**A comparison of crystals of space group P4mm that contain sulfur by formation energy, density and volume per atom**

For this report I calculated the formation energy, density and volume per atom of 11 crystals of space group P4mm that contain sulfur with MACE-MPA-0, using MACE, and the results are collected in the table. The column with the mean atomic mass only depends on the formula, so it is not a calculated result.

\begin{tabular}{lrrrr}
\hline
crystal & mean atomic mass (u) & formation energy (eV/atom) & density (g/cm³) & volume per atom (Å³) \\
\hline
BaHfS3 & 82.4 & -1.8170 & 5.492 & 24.9 \\
Zn4Te2SeS & 78.5 & -0.3210 & 5.867 & 22.2 \\
YCd4SbSO3 & 74.0 & -1.0956 & 6.133 & 20.0 \\
Ta3SbS10 & 70.4 & -0.3093 & 3.022 & 38.7 \\
TiPbS3 & 70.2 & -0.8787 & 4.713 & 24.8 \\
Mg2Zn2Te2SeS & 68.2 & -0.6724 & 4.959 & 22.8 \\
Mg4Te2SeS & 57.9 & -1.0342 & 4.022 & 23.9 \\
BaTiS3 & 56.3 & -1.6223 & 4.093 & 22.8 \\
LiSnS3 & 44.4 & -0.3225 & 3.062 & 24.1 \\
Mg2ZnCdS4 & 44.3 & -0.9402 & 3.994 & 18.4 \\
KNbSO2 & 39.2 & -2.0374 & 3.332 & 19.5 \\
\hline
\end{tabular}

The density ranges from 3.022 g/cm³ for Ta3SbS10 to 6.133 g/cm³ for YCd4SbSO3. Crystals with a higher mean atomic mass mostly have a higher density as well, though this is a tendency and not a strict rule. An example that breaks the pattern is Ta3SbS10 compared with BaTiS3. Its mean atomic mass (70.4 u) is higher than that of BaTiS3 (56.3 u), and still its density (3.022 g/cm³) is lower than the 4.093 g/cm³ of BaTiS3. I found that Ta3SbS10 is the less dense crystal even though its atoms are heavier than those of BaTiS3. This is because each atom in Ta3SbS10 takes up 38.7 Å³, while in BaTiS3 it takes up 22.8 Å³. As density is mean atomic mass over volume per atom, the extra room is the reason.